Calculated with optB88-vdW in CP2K 2026.2: volume per atom, formation energy and density for 9 crystals that contain niobium.

| crystal | volume per atom (Å³) | formation energy (eV/atom) | density (g/cm³) |
|---|---|---|---|
| NbSbCl8 (Cmmm) | 27.149 | -1.1649 | 3.048 |
| NbIr3 (Cu3Au type) | 15.122 | -0.6086 | 18.381 |
| KNbCl6 (P2_1) | 28.457 | -1.7600 | 2.514 |
| Nb2Pd3S8 (Pbam) | 20.404 | -0.8676 | 4.768 |
| TiNbTe2Se2 (Pm) | 26.041 | -0.7769 | 5.887 |
| Ta3Nb2Si3C2 (Imm2) | 14.800 | -0.1580 | 9.390 |
| Ti2Ta3NbC6 (C2) | 10.908 | -0.8875 | 10.194 |
| NbW3Te8 (Pmm2) | 27.622 | -0.1485 | 8.342 |
| NbSnS4 (P-3m1) | 21.634 | -0.8028 | 4.348 |

Volume per atom spans from 10.908 Å³ for Ti2Ta3NbC6 to 28.457 Å³ for KNbCl6. Density tends to be lower where volume per atom is larger. NbW3Te8 and NbSnS4 go against this: NbW3Te8 has the larger volume per atom (27.622 Å³ against 21.634 Å³) but the higher density (8.342 g/cm³ against 4.348 g/cm³). NbW3Te8 has the larger volume per atom but is denser than NbSnS4, because its atoms are heavier on average (138.8 u against 56.6 u).